# Calculated values: longitudinal speed of sound and lattice parameter a of crystals of space group Cmcm that contain germanium

Calculation setup: SevenNet-l3i5, code SevenNet 0.13.0. The table gives longitudinal speed of sound and lattice parameter a for 6 crystals of space group Cmcm that contain germanium.

```
crystal    longitudinal speed of sound (km/s)  a (Å)
LaTiGe2                                 4.322   4.25
Hf3Co2Ge3                               4.401   3.97
ZnGe2O5                                 6.770   3.63
FeCo3Ge                                 5.681   4.02
MgGe2O5                                 7.395   3.68
HfCo2SiGe                               5.044   5.32
```

Sorting by longitudinal speed of sound roughly reverses the order by lattice parameter a, with a higher longitudinal speed of sound usually meaning a smaller lattice parameter a. Compare FeCo3Ge with Hf3Co2Ge3: longitudinal speed of sound 5.681 km/s against 4.401 km/s, so FeCo3Ge has the higher longitudinal speed of sound. Its lattice parameter a, 4.02 Å, is still larger than the 3.97 Å of Hf3Co2Ge3.